**Calculated melting point and basal-plane product of resistivity and mean free path for crystals of two elements**

The 7 crystals of two elements in the table come with their melting point and basal-plane product of resistivity and mean free path. These are PBEsol results from VASP. Melting was simulated with a machine-learned potential, and the result corrected to PBEsol. The mean atomic mass follows directly from each formula.

| crystal | melting point (K) | mean atomic mass (u) | basal-plane product of resistivity and mean free path (×10⁻¹⁶ Ω m²) |
|---|---|---|---|
| Hf2Ag (I4/mmm) | 1706 | 155 | 19.37 |
| LaGa2 (P6/mmm) | 1620 | 93 | 15.47 |
| ScAg2 (I4/mmm) | 1461 | 87 | 15.63 |
| SrHg (CsCl type) | 1075 | 144 | 14.74 |
| BaHg (CsCl type) | 1042 | 169 | 13.85 |
| SrZn5 (P6/mmm) | 921 | 69 | 12.98 |
| BeAu2 (I4/mmm) | 829 | 134 | 8.64 |

Hf2Ag has the largest basal-plane product of resistivity and mean free path here (19.37 ×10⁻¹⁶ Ω m²). BeAu2 has the smallest (8.64 ×10⁻¹⁶ Ω m²). A higher melting point mostly goes with a larger basal-plane product of resistivity and mean free path here. LaGa2 breaks the pattern when set beside ScAg2. Its melting point is higher (1620 K against 1461 K). Its basal-plane product of resistivity and mean free path, however, is smaller (15.47 ×10⁻¹⁶ Ω m² against 15.63 ×10⁻¹⁶ Ω m²).